r2SCAN calculations in VASP supplied the degree of spin polarisation near the Fermi level and maximum atomic spin moment of the 8 crystals of three elements in the following table. Before these calculations, all structures were relaxed with PBE.

| crystal | structure | degree of spin polarisation (%) | max. spin moment of an atom (μB) |
|---|---|---|---|
| NdNiO3 | cubic perovskite | 93.81 | 2.78 |
| BaVS3 | P6_3/mmc | 91.27 | 1.25 |
| Co2NiAg | Pmm2 | 68.70 | 2.02 |
| FeNi2Pt | P3m1 | 61.94 | 3.04 |
| NiCu3Pt2 | P-3m1 | 44.38 | 1.01 |
| AlNi2Ag | P3m1 | 41.63 | 0.88 |
| Fe2MoB4 | Immm | 40.75 | 1.26 |
| MnFe2Co | R3m | 30.84 | 2.88 |

Of the crystals in the table, NdNiO3 has the highest degree of spin polarisation near the Fermi level, at 93.81 %, and MnFe2Co the lowest, at 30.84 %. Between maximum atomic spin moment and degree of spin polarisation near the Fermi level the table reveals no consistent trend. The maximum atomic spin moment hardly separates BaVS3 (1.25 μB) from Fe2MoB4 (1.26 μB), yet the degree of spin polarisation near the Fermi level does, at 91.27 % and 40.75 %. For the 3 crystals that contain iron, the mean degree of spin polarisation near the Fermi level comes to 44.51 %. The remaining crystals average 67.96 %.